Calculations with PBE in Quantum ESPRESSO supply the density of states near the Fermi level, surface energy and work function of 7 films with (110) faces, and these values make up the table below.

<table>
<tr><th>crystal</th><th>crystal structure</th><th>film</th><th>DOS within 0.2 eV of the Fermi level (states/eV per atom)</th><th>surface energy (J/m²)</th><th>work function (eV)</th></tr>
<tr><td>WSiGe(110)</td><td>I4mm</td><td>11.5 Å</td><td>0.63</td><td>1.954</td><td>4.343</td></tr>
<tr><td>InAuSn(110)</td><td>I4mm</td><td>7.0 Å</td><td>0.44</td><td>0.320</td><td>4.209</td></tr>
<tr><td>HfN(110)</td><td>rock salt</td><td>14.5 Å</td><td>0.39</td><td>2.591</td><td>3.708</td></tr>
<tr><td>MgCd(110)</td><td>Pmma</td><td>4.1 Å</td><td>0.50</td><td>0.662</td><td>3.610</td></tr>
<tr><td>ScCu(110)</td><td>CsCl type</td><td>13.8 Å</td><td>0.89</td><td>1.272</td><td>3.551</td></tr>
<tr><td>NbMnN(110)</td><td>I4_1md</td><td>7.4 Å</td><td>0.69</td><td>1.939</td><td>3.451</td></tr>
<tr><td>SrHg(110)</td><td>CsCl type</td><td>8.5 Å</td><td>0.91</td><td>0.505</td><td>2.800</td></tr>
</table>

Of the crystals in the table, SrHg(110) has the highest density of states near the Fermi level, at 0.91 states/eV per atom, and HfN(110) the lowest, at 0.39 states/eV per atom. A general tendency may be observed here: the larger the work function, the lower, as a rule, the density of states near the Fermi level. Consider, as a counterexample, WSiGe(110) and HfN(110). The work function is 4.343 eV for WSiGe(110) and 3.708 eV for HfN(110), whereas the density of states near the Fermi level is 0.63 states/eV per atom and 0.39 states/eV per atom, so the density of states near the Fermi level of WSiGe(110) is higher despite its larger work function. For MgCd(110) and ScCu(110), the work functions are nearly equal (3.610 eV, 3.551 eV), whereas the densities of states near the Fermi level, 0.50 states/eV per atom and 0.89 states/eV per atom, differ markedly.